Crystals of space group R-3m: calculated maximum zone-centre phonon frequency without LO shift, band gap and minimum optical phonon frequency

The table below lists the maximum zone-centre phonon frequency without LO shift, band gap and minimum optical phonon frequency of 6 crystals of space group R-3m, all of which were calculated with r2SCAN in VASP.

```
crystal   max. phonon at Γ, no LO shift (cm⁻¹)  band gap (eV)  min. optical phonon at Γ (cm⁻¹)
InBiTe2                                  104.3           0.00                            38.99
Ta2Al3Co                                 556.7           0.00                           113.56
PtRu                                     210.5           0.00                           118.14
ZrRuN2                                   591.4           0.62                            90.33
SiGe                                     475.9           0.64                            83.77
B                                       1193.4           1.60                           487.07
```

A general tendency emerges from the data, in that a higher maximum zone-centre phonon frequency without LO shift is usually found in crystals with a larger band gap. Not all crystals follow the trend, as SiGe and Ta2Al3Co show. The band gap is larger for SiGe (0.64 eV versus 0.00 eV), but the maximum zone-centre phonon frequency without LO shift of SiGe, 475.9 cm⁻¹, is lower than that of Ta2Al3Co, 556.7 cm⁻¹.